This table gathers calculated Fermi velocity and density of states near the Fermi level for 6 crystals that contain oxygen. The calculations were done in SIESTA 5.4.2 with PBEsol. The geometries were not relaxed in this step, but earlier with r2SCAN. Note for the mean atomic mass: it comes from the formula alone, not from the calculations.

```
crystal  structure  mean Fermi velocity (×10⁵ m/s)  mean atomic mass (u)  DOS within 0.2 eV of the Fermi level (states/eV per atom)
CoPtO2        R-3m                           5.126                 71.50                                                      0.228
NaNiO2        C2/m                           1.367                 28.42                                                      0.234
TaGaO2        R-3m                           6.700                 70.67                                                      0.337
NbGaO2        R-3m                           5.470                 48.66                                                      0.369
AlHgO2        R-3m                           3.536                 64.89                                                      0.390
VGaO2         R-3m                           3.008                 38.17                                                      0.661
```

As a rule of thumb for this table, the Fermi velocity is higher in crystals whose mean atomic mass is higher. The tendency does not hold everywhere. Compare CoPtO2 and TaGaO2: the mean atomic mass is 71.50 u for CoPtO2 and 70.67 u for TaGaO2, while the Fermi velocity is 5.126 ×10⁵ m/s for CoPtO2 and 6.700 ×10⁵ m/s for TaGaO2, so the Fermi velocity of CoPtO2 is lower. TaGaO2 has the highest Fermi velocity here, 6.700 ×10⁵ m/s, while NaNiO2 has the lowest Fermi velocity, 1.367 ×10⁵ m/s. The series VGaO2 3.008 ×10⁵ m/s, NbGaO2 5.470 ×10⁵ m/s, TaGaO2 6.700 ×10⁵ m/s swaps one element for the next one down its group, and each step raises the Fermi velocity.